Table of ionisation energy, electron affinity and minimum direct gap for sheets that contain tin

We calculate the ionisation energy, electron affinity and minimum direct gap of 7 sheets that contain tin with LDA, using Quantum ESPRESSO, and collect the results in the table below. The crystal structures were relaxed with PBE before these calculations.

| crystal | ionisation energy (eV) | electron affinity (eV) | minimum direct gap (eV) |
|---|---|---|---|
| CaSnO2 | 4.083 | 2.2 | 2.0 |
| SnPbO2 | 4.847 | 2.5 | 2.5 |
| CdSnO2 | 4.985 | 3.6 | 1.5 |
| GeSnO2 | 5.385 | 2.8 | 2.8 |
| ZnSnO2 | 5.442 | 3.1 | 2.6 |
| GeSnSe4 | 6.033 | 5.9 | 0.3 |
| SnI2 | 6.257 | 4.3 | 2.3 |

Sort the table by ionisation energy, and the electron affinity mostly increases along with it. The tendency breaks for GeSnO2 and CdSnO2. With 5.385 eV against 4.985 eV, the ionisation energy of GeSnO2 is higher, yet its electron affinity (2.8 eV) is smaller than that of CdSnO2 (3.6 eV). Of all entries, GeSnSe4 shows the largest electron affinity (5.9 eV) and CaSnO2 the smallest (2.2 eV).